## Calculated formation energy and band gap of crystals of space group Ama2 that contain selenium

For 7 crystals of space group Ama2 that contain selenium we ran PBEsol calculations in GPAW 26.7.0. The table shows the resulting formation energy and band gap. These results say nothing about whether each crystal can be made. A few of them exist only on paper.

| crystal | formation energy (eV/atom) | band gap (eV) |
|---|---|---|
| ZnCu2GeSe4 | −0.339 | 0.00 |
| ZnIn2Se4 | −0.554 | 0.72 |
| MgZnSnSe4 | −0.642 | 1.13 |
| CuAg2AsSe4 | −0.002 | 0.00 |
| AlInAg2Se4 | −0.425 | 0.00 |
| GaTlTeSe | −0.421 | 0.24 |
| CdCu2SnTeSe3 | −0.285 | 0.00 |

If you compare pairs of crystals, the one with the larger band gap mostly has the lower formation energy. Compare GaTlTeSe with AlInAg2Se4: GaTlTeSe has a larger band gap (0.24 eV versus 0.00 eV), and still its formation energy of −0.421 eV/atom is higher than the −0.425 eV/atom of AlInAg2Se4.